The table lists band gap, ionisation energy and electron affinity for 15 films that contain barium, calculated with HSE06 in VASP 6.6.1. Prior to these calculations, all structures had been relaxed with PBE.

```
crystal           crystal structure                     film  band gap (eV)  ionisation energy (eV)  electron affinity (eV)
Ba3Zn2As4(010)                 C2/m                    9.0 Å          0.543                     3.2                   2.695
BaCd2TeC(11-20)                P3m1                    8.8 Å          1.200                     4.2                   2.991
BaZrS3(100)                    Pnma                   10.8 Å          1.830                     6.3                   4.512
BaSrMg4N4(110)                    –  11 Å, Sr at the surface          0.458                     3.5                   3.001
Ba2ScTaS6(11-20)                R-3                   14.1 Å          1.708                     6.4                   4.734
BaCaMg4N4(110)                    –  11 Å, Ca at the surface          0.595                     3.8                   3.248
BaCd2As2(10-11)               P-3m1                    7.1 Å          1.388                     4.0                   2.648
Ba2LaNbO6(010)                 C2/m                   12.3 Å          3.647                     5.9                   2.240
Ba2Te3(110)                  I4_1md                    7.0 Å          1.377                     4.6                   3.209
BaF2(111)                  fluorite                    3.6 Å          7.331                     8.6                   1.252
BaS(110)                  rock salt                    9.1 Å          3.089                     4.5                   1.427
BaHCl(100)                   P4/nmm                    6.6 Å          4.200                     5.3                   1.126
Ba2S3(110)                   I4_1md                    8.6 Å          3.107                     4.7                   1.630
BaTe(110)                 rock salt                    5.0 Å          3.138                     5.0                   1.831
Ba2TiO4(001)                 I4/mmm                    6.7 Å          3.182                     4.2                   1.011
```

- The highest ionisation energy in the table belongs to BaF2(111) (8.6 eV), the lowest to Ba3Zn2As4(010) (3.2 eV).
- Ionisation energy and band gap tend to move together here. Crystals with a higher ionisation energy mostly show a larger band gap.
- Ba2ScTaS6(11-20) and Ba2TiO4(001) do not follow this tendency. Ba2ScTaS6(11-20) has the higher ionisation energy (6.4 eV against 4.2 eV), but its band gap is smaller (1.708 eV against 3.182 eV).